**Densities of states near the Fermi level of crystals of space group P4/mmm from calculation**

I ran AM05 calculations in VASP for 10 crystals of space group P4/mmm, and the table gives the densities of states near the Fermi level that came out of them. For the structures themselves I relied on a prior relaxation with PBE. I did not calculate the mean atomic mass. It comes directly from the chemical formula.

| crystal | mean atomic mass (u) | DOS within 0.2 eV of the Fermi level (states/eV per atom) |
|---|---|---|
| Fe2Co2NiPd | 65.78 | 0.984 |
| Mn6GaInC2 | 53.82 | 0.857 |
| CaIrSO2 | 59.27 | 0.743 |
| Rb4Cd2CS2 | 71.42 | 0.674 |
| CaRuSO2 | 41.04 | 0.544 |
| WGeO4 | 53.41 | 0.534 |
| CaOsSO2 | 58.87 | 0.419 |
| ZrHfC2 | 73.43 | 0.144 |
| Ba2TaBiO6 | 76.06 | 0.091 |
| Ba2TaPO6 | 58.26 | 0.046 |

The density of states near the Fermi level ranges from 0.046 states/eV per atom for Ba2TaPO6 to 0.984 states/eV per atom for Fe2Co2NiPd. If I sort the crystals by mean atomic mass, the densities of states near the Fermi level show no clear pattern along the list.

Keep in mind that some of these crystals exist only on paper, and that these calculations do not show whether all of them can be made.